### Table of isotopically pure lattice thermal conductivity at 300 K, lattice parameter a and density for crystals of space group I-4

For 17 crystals of space group I-4, this entry gives isotopically pure lattice thermal conductivity at 300 K, lattice parameter a and density as obtained from PET-OMat-S calculations in UPET.

```
crystal     lattice thermal conductivity at 300 K, single isotopes (W/(m K))  a (Å)  density (g/cm³)
Al2GaBN4                                                                  59  4.261            4.128
AlGaIn2N4                                                                 48  4.781            5.918
BPO4                                                                      48  4.438            2.662
BAsO4                                                                     44  4.586            3.445
ScAl2GaN4                                                                 42  4.584            3.926
LiSiBO4                                                                   22  4.445            2.678
LiGeBO4                                                                   18  4.559            3.537
LiSnBO4                                                                    8  4.771            4.129
Cu2ZnSnS4                                                                  8  5.466            4.484
LiPbBO4                                                                    7  4.888            5.631
Cu2ZnSnSe4                                                                 6  5.766            5.451
Al2CdSe4                                                                   4  5.878            4.264
ZnCu2PbSe4                                                                 4  5.827            6.036
Al2HgS4                                                                    2  5.637            3.885
LiCdPS4                                                                    2  6.069            2.720
GaCuHg2S4                                                                  1  5.715            6.068
GaCuHg2Se4                                                                 1  5.999            6.697
```

In most cases, a crystal whose lattice parameter a is larger has a lower isotopically pure lattice thermal conductivity at 300 K. Against the trend, AlGaIn2N4 combines a larger lattice parameter a than LiGeBO4 (4.781 Å versus 4.559 Å) with a higher isotopically pure lattice thermal conductivity at 300 K (48 W/(m K) versus 18 W/(m K)). In the comparison of Al2CdSe4 with GaCuHg2S4, too, the tendency does not hold. With 5.878 Å, Al2CdSe4 has the larger lattice parameter a of the two (GaCuHg2S4: 5.715 Å), yet its isotopically pure lattice thermal conductivity at 300 K of 4 W/(m K) is higher than the 1 W/(m K) found for GaCuHg2S4.